## Comparing crystals with the rock-salt structure by lattice parameter a, density, density of states at the Fermi level and Poisson's ratio

Here the calculated lattice parameter a, density, density of states at the Fermi level and Poisson's ratio are shown for 10 crystals with the rock-salt structure. The values come from PBE calculations carried out in VASP 6.6.1.

| crystal | a (Å) | density (g/cm³) | DOS at the Fermi level (states/eV per atom) | Poisson's ratio |
|---|---|---|---|---|
| CdTe | 6.1275 | 6.9 | 0.52 | 0.3239 |
| ScBi | 6.0331 | 7.7 | 0.19 | 0.2778 |
| YSe | 5.7701 | 5.8 | 0.54 | 0.3299 |
| YP | 5.6688 | 4.4 | 0.10 | 0.2201 |
| ScP | 5.3153 | 3.4 | 0.13 | 0.2309 |
| InN | 4.7081 | 8.2 | 0.01 | 0.2559 |
| HfN | 4.5347 | 13.7 | 0.32 | 0.2593 |
| TaC | 4.4789 | 14.3 | 0.32 | 0.2278 |
| TiN | 4.2491 | 5.4 | 0.43 | 0.2295 |
| VC | 4.1578 | 5.8 | 0.57 | 0.2193 |

As a general tendency, the lattice parameter a and the Poisson's ratio rise together: crystals whose lattice parameter a is larger usually have a higher Poisson's ratio. HfN and YP are one counterexample. The lattice parameter a of YP (5.6688 Å) is larger than that of HfN (4.5347 Å), but the Poisson's ratio of YP (0.2201) is lower than that of HfN (0.2593). The two ends of the Poisson's ratio column are YSe, whose value of 0.3299 is the highest, and VC, whose value of 0.2193 is the lowest.